The table below lists the minimum direct gap, ionisation energy and electron affinity of 11 films with (10-10) faces, all calculated with LAK in VASP. Before these calculations, the crystal structures had been relaxed with PBE.

| crystal | crystal structure | film | minimum direct gap (eV) | ionisation energy (eV) | electron affinity (eV) |
|---|---|---|---|---|---|
| Na2LiF3(10-10) | P-3m1 | 11.0 Å | 5.92 | 7.151 | 1.29 |
| SiC(10-10) | P6_3mc | 10.7 Å, H-capped | 3.39 | 5.263 | 1.87 |
| Mg3Te2Se(10-10) | – | 12 Å, Se at the surface | 3.22 | 6.144 | 3.01 |
| Mg3Te2S(10-10) | – | 12 Å, S at the surface | 3.15 | 5.995 | 2.90 |
| MgTe(10-10) | – | 12 Å, Te at the surface | 3.12 | 6.087 | 2.96 |
| AlN(10-10) | wurtzite | 5.4 Å | 3.08 | 5.924 | 2.94 |
| AlP(10-10) | wurtzite | 6.7 Å | 2.87 | 6.135 | 3.69 |
| GaN(10-10) | wurtzite | 11.2 Å | 2.00 | 5.948 | 3.95 |
| Pb6SeS5(10-10) | P-3m1 | 3.7 Å | 1.36 | 4.673 | 3.45 |
| LiMgP(10-10) | P-62m | 5.7 Å | 0.79 | 4.097 | 3.36 |
| InSb(10-10) | wurtzite | 16.2 Å | 0.66 | 4.678 | 4.02 |

Here the two properties run against each other: where the minimum direct gap is larger, the electron affinity is usually smaller. An exception appears with Mg3Te2Se(10-10) and AlN(10-10). Although Mg3Te2Se(10-10) has the larger minimum direct gap (3.22 eV against 3.08 eV), its electron affinity of 3.01 eV is larger than the 2.94 eV of AlN(10-10). AlP(10-10) and LiMgP(10-10) also go against the tendency. The minimum direct gap of AlP(10-10) is larger (2.87 eV versus 0.79 eV), and still the electron affinity of AlP(10-10), at 3.69 eV, is larger than that of LiMgP(10-10), at 3.36 eV. Of all the crystals listed, Na2LiF3(10-10) has the largest minimum direct gap, 5.92 eV, while InSb(10-10) has the smallest, 0.66 eV.